Crystals of space group R-3m, with longitudinal speed of sound and Debye temperature

Here are 13 crystals of space group R-3m. The longitudinal speed of sound and Debye temperature in each row come from PET-OMat-S calculations run in UPET 0.3.1.

| crystal | longitudinal speed of sound (km/s) | elastic Debye temperature (K) |
|---|---|---|
| Pb2TeS | 2.978 | 173.9 |
| GdYBi2 | 3.155 | 180.4 |
| Sn2TeSe | 3.327 | 185.7 |
| Li4GaBSb2 | 3.593 | 224.5 |
| LiVSe2 | 3.862 | 235.6 |
| Cd4SnSe3S2 | 3.910 | 239.7 |
| HfVGe2 | 4.468 | 250.3 |
| VSn3S8 | 4.176 | 281.8 |
| Mg6SbAs3 | 5.000 | 325.6 |
| NiCu4 | 5.107 | 381.4 |
| AlNi2Cu2 | 5.440 | 399.9 |
| AlFe2Sn | 5.620 | 431.3 |
| RuMoN2 | 6.746 | 506.2 |

The longitudinal speed of sound ranges from 2.978 km/s for Pb2TeS up to 6.746 km/s for RuMoN2. Crystals with a higher Debye temperature mostly have a higher longitudinal speed of sound too. VSn3S8 and HfVGe2 go against this. VSn3S8 has the higher Debye temperature, 281.8 K to 250.3 K, while its longitudinal speed of sound of 4.176 km/s is lower than the 4.468 km/s of HfVGe2.